Table of elastic constant C12, mean nearest-neighbour distance and shear modulus for crystals of space group R32

Listed here are 11 crystals of space group R32 with their elastic constant C12, mean nearest-neighbour distance and shear modulus. These are calculated values, obtained with MACE-MPA-0+D3(BJ) in MACE, not measurements.

| crystal | C12 (GPa) | mean nearest-neighbour distance (Å) | shear modulus (GPa) |
|---|---|---|---|
| AlInS3 | 78 | 2.44 | 32 |
| CdSnO3 | 143 | 2.12 | 49 |
| ScInO3 | 140 | 2.11 | 70 |
| GaBiO3 | 138 | 2.09 | 41 |
| GeSnO3 | 147 | 2.02 | 33 |
| ScGaO3 | 148 | 2.00 | 79 |
| ScAlO3 | 150 | 1.96 | 101 |
| ScAl5N6 | 223 | 1.91 | 107 |
| MgSiO3 | 156 | 1.84 | 125 |
| PrSc3B4O12 | 145 | 1.54 | 42 |
| YSc3B4O12 | 144 | 1.53 | 40 |

Of the crystals listed, ScAl5N6 has the highest elastic constant C12, at 223 GPa, and AlInS3 has the lowest elastic constant C12, at 78 GPa. As a rule, crystals with a higher shear modulus also have a higher elastic constant C12, though the tendency is not strict. Compare ScInO3 with GeSnO3: the shear modulus of ScInO3 is higher (70 GPa against 33 GPa), while its elastic constant C12 is lower (140 GPa against 147 GPa). This runs against the tendency. Consider ScAlO3 150 GPa, ScGaO3 148 GPa, ScInO3 140 GPa. Here one element moves down its group while the rest stay the same, and the elastic constant C12 decreases each time.